For 9 crystals of space group P3m1 that contain carbon, the table gives the formation energy and lattice parameter a as obtained from PET-OMAD-S+D3(BJ) calculations carried out with UPET 0.3.1. No calculation enters the mean atomic mass. It follows from the formula of each crystal.

| crystal | formation energy (eV/atom) | a (Å) | mean atomic mass (u) |
|---|---|---|---|
| Hf2Si3C5 | -0.0997 | 3.23 | 50.13 |
| Si2PbC3 | 0.5103 | 3.25 | 49.90 |
| SiSnC2 | 0.3601 | 3.30 | 42.70 |
| HfTiSi4C6 | -0.1017 | 3.16 | 34.23 |
| HfSi5C6 | -0.1769 | 3.12 | 32.58 |
| Si5SnC6 | -0.0476 | 3.14 | 27.60 |
| Si2GeC3 | -0.0830 | 3.11 | 27.47 |
| TiSi3C4 | -0.1837 | 3.11 | 22.52 |
| SiC | -0.3119 | 3.06 | 20.05 |

Crystals with a larger lattice parameter a tend to have a higher mean atomic mass as well, although the trend is not without exceptions. SiSnC2 and Hf2Si3C5 go against this trend. SiSnC2 has the larger lattice parameter a of the two (3.30 Å against 3.23 Å), yet its mean atomic mass, 42.70 u, is lower than that of Hf2Si3C5, 50.13 u. Of the crystals listed, SiSnC2 has the largest lattice parameter a, 3.30 Å, and SiC the smallest, 3.06 Å.